**Mean nearest-neighbour distance, transverse speed of sound, elastic constant C13 and maximum zone-centre phonon frequency without LO shift across crystals of space group P3m1 that contain cobalt**

For 6 crystals of space group P3m1 that contain cobalt, MACE-MPA-0 calculations in MACE yield the mean nearest-neighbour distance, transverse speed of sound, elastic constant C13 and maximum zone-centre phonon frequency without LO shift shown in the table.

| crystal | mean nearest-neighbour distance (Å) | transverse speed of sound (km/s) | C13 (GPa) | max. phonon at Γ, no LO shift (cm⁻¹) |
|---|---|---|---|---|
| Mn3Co5 | 2.43 | 3.008 | 88.8 | 201.84 |
| CoNi2Cu | 2.48 | 2.901 | 91.6 | 272.92 |
| Co2NiRh | 2.49 | 3.180 | 117.8 | 250.14 |
| CoNiRu | 2.52 | 3.541 | 117.4 | 239.84 |
| CoCuRu | 2.53 | 3.028 | 107.7 | 225.98 |
| CoRhRu | 2.58 | 3.628 | 138.1 | 238.45 |

The elastic constant C13 and the transverse speed of sound mostly increase together across the table. Compare CoNi2Cu and Mn3Co5. The elastic constant C13 of CoNi2Cu is higher, 91.6 GPa against 88.8 GPa, yet its transverse speed of sound of 2.901 km/s is lower than the 3.008 km/s of Mn3Co5. CoRhRu has the highest elastic constant C13 in the table, at 138.1 GPa, and Mn3Co5 the lowest, at 88.8 GPa. Averaged over the 3 crystals that contain ruthenium, the elastic constant C13 is 121.1 GPa. The other crystals average 99.4 GPa.